## Change in volume per atom and maximum gap near the Fermi level for a set of point defects in crystals that contain tin

The following table gathers calculated change in volume per atom and maximum gap near the Fermi level for 12 point defects in crystals that contain tin. The calculations were performed in the unnamed plane-wave code at the r2SCAN level.

| crystal | crystal structure | defect | change in volume (%) | max. gap near the Fermi level (eV) |
|---|---|---|---|---|
| SnS2 | Fd-3m | 25% Si | -5.75 | 1.182 |
| Cu2ZnSnSe4 | I-4 | Li-doped, cell of 40 atoms | -1.31 | 0.238 |
| Si3Ge4Sn | P-43m | Al-doped, cell of 32 atoms | -1.23 | 0.562 |
| Si5Ge6Sn | C2 | Sb-doped, cell of 48 atoms | 0.03 | 0.726 |
| Ge2SnTe2Se | Cm | Au-doped, cell of 24 atoms | 0.29 | 0.573 |
| KSn2Cl5 | I4/mcm | Rb-doped, cell of 32 atoms | 1.15 | 3.255 |
| BeSnAsP | Cc | Al-doped, cell of 32 atoms | 1.86 | 0.986 |
| ZnAg2SnS4 | I-42m | Te-doped, cell of 32 atoms | 2.03 | 0.339 |
| SnSiO4 | Cmmm | 25% Ga | 3.35 | 2.891 |
| CdSnO3 | Pnma | 4.17% Se | 3.86 | 0.907 |
| Sr2SnO4 | Cmce | S-doped, cell of 28 atoms | 5.69 | 2.727 |
| SnO2 | rutile | 12.5% As | 16.04 | 0.453 |

The extremes of change in volume per atom are found in SnO2 with 12.5% As (16.04 %) and SnS2 with 25% Si (-5.75 %). One looks in vain here for a systematic link between the maximum gap near the Fermi level and the change in volume per atom.